## Films that contain iridium: density of states near the Fermi level, mean nearest-neighbour distance and work function

For 11 films that contain iridium, I calculated the density of states near the Fermi level, mean nearest-neighbour distance and work function with PBE, using VASP. The values are collected below.

```
crystal          crystal structure                    film  DOS within 0.2 eV of the Fermi level (states/eV per atom)  mean nearest-neighbour distance (Å)  work function (eV)
Pt4Ir(001)                    I4/m                   7.9 Å                                                       1.58                                 2.71                 5.6
NiIrSi2(100)                Pmn2_1                   5.2 Å                                                       0.44                                 2.31                 4.8
Pt2Ir(001)                    Immm                   8.3 Å                                                       2.02                                 2.69                 5.4
RhIrO4(100)                   Cmmm                   6.4 Å                                                       0.89                                 1.96                 6.3
NiIrSiGe(100)               Pmn2_1                   5.3 Å                                                       0.50                                 2.34                 4.7
LaNiIrAs2(100)              P4/nmm                   4.4 Å                                                       0.58                                 2.48                 3.8
Ir2P(111)             antifluorite                   6.5 Å                                                       0.54                                 2.38                 4.9
Co2IrRuSi4(100)                  –  9 Å, Ir at the surface                                                       0.68                                 2.32                 4.7
Al3NiCuIr(110)                P4mm                   6.3 Å                                                       0.55                                 2.52                 4.8
GaIr2Pb(11-20)               P-6m2                   5.9 Å                                                       1.07                                 2.58                 4.8
Ir2Ru(0001)              CdI2 type                  20.1 Å                                                       1.02                                 2.68                 5.3
```

- At the upper end of the density of states near the Fermi level values is Pt2Ir(001) with 2.02 states/eV per atom. At the lower end is NiIrSi2(100) with 0.44 states/eV per atom.
- There is a general tendency for the mean nearest-neighbour distance to be larger in crystals whose density of states near the Fermi level is higher, with some departures.
- This does not hold for RhIrO4(100) and Ir2P(111). Although the density of states near the Fermi level of RhIrO4(100) is higher (0.89 states/eV per atom compared with 0.54 states/eV per atom), its mean nearest-neighbour distance is smaller (1.96 Å compared with 2.38 Å).
- Averaged over the 4 crystals that contain nickel, the density of states near the Fermi level is 0.52 states/eV per atom. For the rest of the table the mean is 1.11 states/eV per atom.